Computed band gap, electron affinity and ionisation energy for a set of films with (110) faces that contain carbon

The following table contains calculated band gap, electron affinity and ionisation energy for 13 films with (110) faces that contain carbon. All calculations used PBE and were run in VASP.

```
crystal       crystal structure              film  band gap (eV)  electron affinity (eV)  ionisation energy (eV)
C(110)                  diamond   8.8 Å, H-capped          2.120                     1.0                   3.130
NaC(110)               I4_1/acd             9.6 Å          3.347                     1.5                   4.877
SrCO3(110)                 Pnma             5.6 Å          3.530                     2.3                   5.829
GeSiC2(110)               I-42d   7.9 Å, H-capped          2.286                     2.6                   4.840
MgCO3(110)                 Pnma             7.0 Å          3.754                     2.7                   6.452
SnC(110)            zinc blende  10.7 Å, H-capped          1.487                     3.0                   4.532
HfC(110)            zinc blende             3.6 Å          0.594                     3.2                   3.755
TiC(110)            zinc blende            10.0 Å          0.267                     3.4                   3.620
YIrC2(110)                 Amm2             8.5 Å          0.268                     3.4                   3.643
SiC(110)            zinc blende  20.1 Å, H-capped          1.546                     3.5                   5.057
Si3GeC2(110)             C222_1             9.1 Å          0.490                     4.1                   4.630
LaB5C(110)                 P4mm             5.9 Å          0.280                     4.4                   4.698
SiSnC2(110)               I-42d            10.1 Å          0.536                     4.6                   5.118
```

Crystals with a larger band gap generally have a smaller electron affinity, although the trend is not without exceptions. MgCO3(110) and C(110) provide a counterexample. The band gap of MgCO3(110) is larger (3.754 eV against 2.120 eV), but the electron affinity of MgCO3(110) is larger (2.7 eV against 1.0 eV). A comparison of SiSnC2(110) with TiC(110) gives a further counter-example. Despite its larger band gap (0.536 eV, against 0.267 eV for TiC(110)), SiSnC2(110) shows an electron affinity of 4.6 eV, which is larger than the value of 3.4 eV obtained for TiC(110).